**Comparing maximum atomic spin moment, band gap and formation energy in crystals of space group R3**

The table below collects the maximum atomic spin moment, band gap and formation energy for 11 crystals of space group R3, computed with PBEsol in GPAW. As for the mean atomic mass, that's read straight off the formula rather than computed.

<table>
<tr><th>crystal</th><th>max. spin moment of an atom (μB)</th><th>band gap (eV)</th><th>mean atomic mass (u)</th><th>formation energy (eV/atom)</th></tr>
<tr><td>ZrMn2GeO6</td><td>4.219</td><td>1.284</td><td>37.0</td><td>−2.030</td></tr>
<tr><td>BaFe2SnO6</td><td>3.651</td><td>0.435</td><td>46.4</td><td>−1.678</td></tr>
<tr><td>BaTiFe2O6</td><td>3.604</td><td>0.722</td><td>39.3</td><td>−2.098</td></tr>
<tr><td>ScAlFe2O6</td><td>3.584</td><td>0.698</td><td>28.0</td><td>−2.264</td></tr>
<tr><td>LiMnBe3Au3</td><td>3.494</td><td>0.000</td><td>85.0</td><td>−0.096</td></tr>
<tr><td>LaFe2BiO6</td><td>3.427</td><td>0.000</td><td>55.6</td><td>−1.838</td></tr>
<tr><td>MnGa3Co3Pb</td><td>3.014</td><td>0.000</td><td>81.0</td><td>−0.004</td></tr>
<tr><td>MnCo3Sn3Pb</td><td>2.478</td><td>0.000</td><td>99.4</td><td>0.183</td></tr>
<tr><td>TiNi2SnO6</td><td>1.548</td><td>1.002</td><td>38.0</td><td>−1.647</td></tr>
<tr><td>Ti2ZnNiO6</td><td>1.525</td><td>1.179</td><td>31.6</td><td>−2.278</td></tr>
<tr><td>MgTi2NiO6</td><td>1.521</td><td>1.232</td><td>27.5</td><td>−2.570</td></tr>
</table>

Most of the time, the crystal with the larger band gap is the one with the lower mean atomic mass. Not every pair fits. With 1.284 eV, ZrMn2GeO6 has a larger band gap than ScAlFe2O6 (0.698 eV), and still its mean atomic mass of 37.0 u is higher than that of ScAlFe2O6, 28.0 u. If we take just the 8 crystals that contain oxygen, their band gap averages 0.819 eV, against 0.000 eV for the other crystals.